Crystals of four elements: effective electron masses

The table lists 11 crystals of four elements together with their effective electron masses, calculated with PBEsol in FLEUR. Before these calculations, the structures were relaxed with r2SCAN. The mean atomic mass is determined by the formula alone and requires no calculation.

| crystal | structure | mean atomic mass (u) | electron mass (mₑ) |
|---|---|---|---|
| Li2ScAsS4 | C2/m | 33 | 0.875 |
| Ca6Si2SO | C2/m | 34 | 0.234 |
| NaLi2LaP2 | P-3m1 | 40 | 0.436 |
| Li2HfTeO6 | R3 | 42 | 0.796 |
| LiScAg2Cl6 | Fm-3m | 48 | 0.338 |
| AlGaAsP | R3m | 51 | 0.117 |
| KLaSn2O6 | P4/mmm | 51 | 0.207 |
| La2AlInO6 | R-3 | 52 | 0.650 |
| Ba2TaAsO6 | Fm-3m | 63 | 0.630 |
| LaTaSn2O6 | Fm-3m | 65 | 0.260 |
| LiHfAlPd | F-43m | 80 | 0.986 |

The largest effective electron mass in the table belongs to LiHfAlPd, with 0.986 mₑ, and the smallest to AlGaAsP, with 0.117 mₑ. Within this table, the mean atomic mass and the effective electron mass show no clear relation. Of the crystals listed, 5 contain lithium. Their mean effective electron mass is 0.686 mₑ, while that of the others is 0.350 mₑ. Although the mean atomic mass of KLaSn2O6 (51 u) is close to that of La2AlInO6 (52 u), their effective electron mass differs markedly: 0.207 mₑ against 0.650 mₑ.